Table of computed formation energy and band gap for crystals that contain carbon

The following table presents the formation energy and band gap of 7 crystals that contain carbon, as calculated with PBE+SOC using the unnamed plane-wave code.

| crystal | formation energy (eV/atom) | band gap (eV) |
|---|---|---|
| TiSiC2 (P6_3mc) | -0.138 | 1.014 |
| HfSiC2 (P6_3mc) | -0.080 | 1.003 |
| ZrSiC2 (P6_3mc) | -0.035 | 0.684 |
| Si3GeC2 (P3m1) | 0.204 | 0.000 |
| GeSn3C2 (P3m1) | 0.742 | 0.000 |
| TaSiC2 (P6_3mc) | 0.063 | 0.000 |
| GePb3C2 (P3m1) | 1.191 | 0.000 |

Of all the entries, GePb3C2 shows the highest formation energy (1.191 eV/atom), while TiSiC2 shows the lowest formation energy (-0.138 eV/atom). The table shows a tendency for the band gap to decrease as the formation energy increases, such that crystals with a higher formation energy mostly have a smaller band gap. The 3 crystals that contain germanium have a mean formation energy of 0.712 eV/atom, while the remaining crystals have a mean of -0.048 eV/atom. In the series TiSiC2 -0.138 eV/atom, ZrSiC2 -0.035 eV/atom, HfSiC2 -0.080 eV/atom, a single element is replaced by the next one down its group of the periodic table, but the formation energy neither rises nor falls consistently.